For 6 crystals of three elements, the minimum optical phonon frequency, maximum zone-centre phonon frequency without LO shift and estimated Vickers hardness were calculated with PBE+D3(BJ) in CP2K, and the results are collected below.

```
crystal          min. optical phonon at Γ (cm⁻¹)  max. phonon at Γ, no LO shift (cm⁻¹)  estimated Vickers hardness (GPa)
GeSn2C (P-4m2)                                71                                   459                               6.1
AlInP2 (P-4m2)                                96                                   419                               5.8
AlInAs2 (P-4m2)                               70                                   351                               4.9
In3SbP2 (Imm2)                                44                                   317                               4.0
InAlSb2 (R3m)                                 36                                   312                               3.7
GaInSb2 (R3m)                                 41                                   203                               3.5
```

Among these crystals, GaInSb2 has the lowest estimated Vickers hardness, 3.5 GPa, and GeSn2C the highest, 6.1 GPa. Sorted by estimated Vickers hardness, the crystals stand in exactly the same order as sorted by maximum zone-centre phonon frequency without LO shift, without any exception. A mean estimated Vickers hardness of 3.7 GPa belongs to the 3 crystals that contain antimony, and one of 5.6 GPa to all the others.